### Change in volume per atom, distance to the site's neighbours and maximum gap near the Fermi level of lead-doped crystals

The following table gives the change in volume per atom, distance to the site's neighbours and maximum gap near the Fermi level for 10 lead-doped crystals. The values are results of r2SCAN calculations run in the unnamed code.

| crystal | crystal structure | defect | change in volume (%) | mean distance to neighbours (Å) | max. gap near the Fermi level (eV) |
|---|---|---|---|---|---|
| AlGaB4N6 | Cm | Pb-doped, cell of 72 atoms | 3.2 | 2.095 | 1.953 |
| SiSn6O8 | F-43m | Pb-doped, cell of 30 atoms | 0.6 | 2.226 | 1.624 |
| ScAlN2 | Cm | Pb-doped, cell of 36 atoms | 3.5 | 2.281 | 1.397 |
| ScTaO4 | P2/c | Pb-doped, cell of 24 atoms | 3.6 | 2.288 | 2.343 |
| AlGaIn2O6 | P-6m2 | Pb-doped, cell of 40 atoms | 1.6 | 2.301 | 1.415 |
| Sc4C3 | I-43d | Pb-doped, cell of 28 atoms | 2.0 | 2.341 | 0.590 |
| Al4Ga3AsP6 | R3m | Pb-doped, cell of 42 atoms | 2.1 | 2.675 | 0.781 |
| ZnS | zinc blende | Pb-doped, cell of 32 atoms | 4.0 | 2.756 | 1.922 |
| GaCd2AgTe4 | I-42m | Pb-doped, cell of 32 atoms | 2.5 | 2.988 | 0.314 |
| Ag2SiTe3 | Cmc2_1 | Pb-doped, cell of 36 atoms | 1.5 | 3.160 | 0.370 |

Crystals with a larger maximum gap near the Fermi level tend to have a smaller distance to the site's neighbours, although the relation is not strict. A counterexample is provided by Pb-doped ZnS and Pb-doped ScAlN2. The former has the larger maximum gap near the Fermi level, 1.922 eV as opposed to 1.397 eV, but the larger distance to the site's neighbours, 2.756 Å as opposed to 2.281 Å. The maximum gap near the Fermi level ranges from 0.314 eV for Pb-doped GaCd2AgTe4 to 2.343 eV for Pb-doped ScTaO4.